**Point defects in crystals that contain antimony: distance to the site's neighbours and change in volume per atom**

The following table collects calculated distance to the site's neighbours and change in volume per atom for 11 point defects in crystals that contain antimony. We obtain them with LDA in GPAW.

| crystal | crystal structure | defect | mean distance to neighbours (Å) | change in volume (%) |
|---|---|---|---|---|
| AlSb | I-4m2 | 25% Sn, −1.5% biaxial strain in the (001) plane | 2.85 | 4.63 |
| AlGa4Sb5 | R3m | Sn-doped, cell of 30 atoms | 2.59 | -0.09 |
| Al2BiSb | P-4m2 | 12.5% Se | 2.58 | -1.08 |
| AlGa2Sb3 | C222_1 | 25% Mg | 2.73 | 2.28 |
| BiSbTe2Se | R3m | 12.5% I, +1.5% biaxial strain in the (0001) plane | 3.17 | 0.47 |
| Sb2TeSe2 | R-3m | 12.5% Mg | 2.86 | -2.29 |
| IrSbS | Pmn2_1 | Se-doped, cell of 24 atoms | 2.51 | 1.03 |
| AlIn2SbAs2 | Imm2 | 25% Te | 2.80 | 5.57 |
| Ga5SbAs4 | R3m | Se-doped, cell of 30 atoms | 2.56 | 0.97 |
| In2SbAs | P-4m2 | 25% Sn | 2.66 | 2.44 |
| Y3Au3Sb4 | I-43d | 16.7% Hg | 2.93 | 1.47 |

Of all entries, AlIn2SbAs2 with 25% Te has the largest change in volume per atom, at 5.57 %, and Sb2TeSe2 with 12.5% Mg the smallest change in volume per atom, at -2.29 %. Knowing the distance to the site's neighbours of a crystal in this table tells us little about its change in volume per atom. The 3 crystals that contain arsenic have a mean change in volume per atom of 2.99 %, the others a mean of 0.80 %.